### Computed mean nearest-neighbour distance and density for crystals of three elements

The following table contains calculated mean nearest-neighbour distance and density for 18 crystals of three elements. The calculations were done with MACE-MPA-0+D3(BJ) in MACE. The column with the mean atomic mass is determined by the formula of each crystal rather than by the calculations.

| crystal | structure | mean atomic mass (u) | mean nearest-neighbour distance (Å) | density (g/cm³) |
|---|---|---|---|---|
| LaLuO3 | P2_1/m | 72.4 | 2.2416 | 8.422 |
| CdHgI4 | P-4m2 | 136.8 | 2.8289 | 5.660 |
| Na2TeO3 | P321 | 36.9 | 2.0620 | 4.093 |
| Al5Ga3As8 | P3m1 | 59.0 | 2.4575 | 4.271 |
| HfTiS4 | P-3m1 | 59.1 | 2.4790 | 4.843 |
| MoSeS | Pm | 69.0 | 2.4487 | 6.097 |
| TaBO4 | I4_1/amd | 42.6 | 1.5674 | 7.947 |
| Cd2TeSe | P-4m2 | 107.8 | 2.7131 | 5.626 |
| MgZrO3 | P4mm | 32.7 | 2.0224 | 3.714 |
| Ba2TeSe | P4/mmm | 120.3 | 3.4008 | 5.076 |
| Sc2TeSe2 | R3m | 75.1 | 2.7250 | 5.128 |
| Mg3TeO6 | R-3 | 29.7 | 1.9613 | 4.447 |
| ZrTiSe4 | P4/nbm | 75.8 | 2.5190 | 5.660 |
| La4Y2O9 | C2/m | 58.5 | 2.3352 | 6.359 |
| Lu3TaO7 | Cmmm | 74.4 | 2.0711 | 9.642 |
| Cd2TeSe | Pmc2_1 | 107.8 | 2.7035 | 5.628 |
| NaMnO2 | P-1 | 27.5 | 2.0680 | 4.091 |
| ZrHfO4 | Pnc2 | 55.6 | 2.0455 | 7.402 |

Ba2TeSe has the largest mean nearest-neighbour distance in the table, at 3.4008 Å, while the smallest mean nearest-neighbour distance, 1.5674 Å, belongs to TaBO4. As a rule, though with some exceptions, I find a larger mean nearest-neighbour distance for crystals whose mean atomic mass is higher. For TaBO4 and NaMnO2, the trend is reversed: TaBO4 has the higher mean atomic mass of the two (42.6 u and 27.5 u), but the mean nearest-neighbour distance of TaBO4 (1.5674 Å) is smaller than that of NaMnO2 (2.0680 Å).